**Crystals that contain zinc, with computed volume per atom, formation energy and density**

Calculations with PET-OMat-S in UPET were carried out for 6 crystals that contain zinc, and the resulting volume per atom, formation energy and density are tabulated below. It should be kept in mind that the mean atomic mass depends only on the formula and is not a computed result.

```
crystal            mean atomic mass (u)  volume per atom (Å³)  formation energy (eV/atom)  density (g/cm³)
Zn5Te4Se (Imm2)                    91.6                28.317                      -0.514            5.373
ZnCuIN (R3m)                       67.5                17.233                       0.416            6.500
Mg4Zn4Se3S5 (R3m)                  47.2                22.952                      -1.039            3.418
Li6ZnAg (R-3m)                     26.9                16.603                      -0.138            2.687
CsYZn8 (C2/m)                      74.5                24.783                      -0.060            4.991
MnZn3 (P6_3/mmc)                   62.8                14.031                      -0.028            7.429
```

The volume per atom ranges from 14.031 Å³ for MnZn3 to 28.317 Å³ for Zn5Te4Se. On the whole, a higher mean atomic mass is accompanied by a larger volume per atom, though some exceptions occur. An exception to this is found in ZnCuIN and Mg4Zn4Se3S5. The mean atomic mass of ZnCuIN is higher (67.5 u against 47.2 u), yet its volume per atom is smaller, at 17.233 Å³ compared with 22.952 Å³.